Minimum direct gaps of selected crystals that contain gallium

Below are 12 crystals that contain gallium with their minimum direct gaps. The values come from PBE0@PBE calculations in GPAW 26.7.0. All structures were first relaxed using PBE. The mean atomic mass is not a calculated result. It follows from the formula.

```
crystal,structure,minimum direct gap (eV),mean atomic mass (u)
LuYGaN3,Imm2,3.152,63
AlGaSbP,I2_12_12_1,1.646,62
Al3GaAs3P,Cm,2.824,51
Ga2InN3,P3m1,1.884,49
GaN,wurtzite,3.607,42
YAlGa4N6,Cm,3.954,40
Al2GaInN4,Cm,3.578,37
GaBP2,R3m,2.628,36
AlGa2N3,Cc,4.242,35
GaAlN2,P-6m2,3.491,31
AlGaO3,R32,6.318,29
LiGaO2,Pna2_1,5.582,27
```

AlGaO3 has the largest minimum direct gap in the table (6.318 eV) and AlGaSbP the smallest (1.646 eV). Crystals with a larger minimum direct gap mostly have a lower mean atomic mass.

LuYGaN3 and Ga2InN3 go against this: LuYGaN3 has the larger minimum direct gap (3.152 eV against 1.884 eV), yet its mean atomic mass is higher (63 u against 49 u). For the 3 crystals that contain phosphorus, the mean minimum direct gap is 2.366 eV. The remaining crystals give 3.979 eV.